### Computed mean nearest-neighbour distance, minimum optical phonon frequency, Poisson's ratio and elastic constant C12 for crystals that contain rubidium

Calculated mean nearest-neighbour distance, minimum optical phonon frequency, Poisson's ratio and elastic constant C12 (method PET-MAD-S 1.6, code UPET) are tabulated for 9 crystals that contain rubidium.

| crystal | mean nearest-neighbour distance (Å) | min. optical phonon at Γ (cm⁻¹) | Poisson's ratio | C12 (GPa) |
|---|---|---|---|---|
| RbBr2F (P4/mmm) | 2.5170 | 58.7 | 0.3742 | 9.6 |
| Cs3RbF4 (Im-3m) | 3.1060 | -37.1 | 0.3489 | 6.3 |
| RbLuF4 (R-3m) | 2.2840 | 65.0 | 0.2986 | 54.1 |
| CsRbHfF6 (P3m1) | 2.2273 | 51.0 | 0.2917 | 21.6 |
| Cs2RbBiH6 (Fm-3m) | 2.4796 | -79.2 | 0.2484 | 5.1 |
| RbZnBi (P4/nmm) | 3.1401 | 39.9 | 0.2426 | 10.3 |
| Cs3RbI4 (Im-3m) | 3.9509 | 22.8 | 0.2298 | 5.1 |
| Cs3RbBr4 (Im-3m) | 3.7124 | 33.1 | 0.2154 | 5.3 |
| Cs3RbCl4 (Im-3m) | 3.5514 | -27.5 | 0.2077 | 6.3 |

The Poisson's ratio ranges from 0.2077 for Cs3RbCl4 to 0.3742 for RbBr2F. Where the mean nearest-neighbour distance is larger, the Poisson's ratio is usually lower. RbBr2F has a larger mean nearest-neighbour distance than CsRbHfF6, 2.5170 Å against 2.2273 Å, but a higher Poisson's ratio, 0.3742 against 0.2917. This runs against the trend. Cs3RbF4 versus Cs2RbBiH6 is a further counterexample: the mean nearest-neighbour distance is larger for Cs3RbF4 (3.1060 Å against 2.4796 Å), whereas the Poisson's ratio is higher for Cs3RbF4 (0.3489 against 0.2484). Within one group, the Poisson's ratio follows no monotonic course along the series Cs3RbF4 0.3489, Cs3RbCl4 0.2077, Cs3RbBr4 0.2154, Cs3RbI4 0.2298. Cs3RbF4 and RbZnBi have nearly the same mean nearest-neighbour distance (3.1060 Å and 3.1401 Å) but clearly different Poisson's ratios (0.3489 and 0.2426). The 4 crystals that contain fluorine have a mean Poisson's ratio of 0.3283. For the others, the mean is 0.2288. Phonon frequencies listed as negative are imaginary. Where they occur, the structure is not stable as given.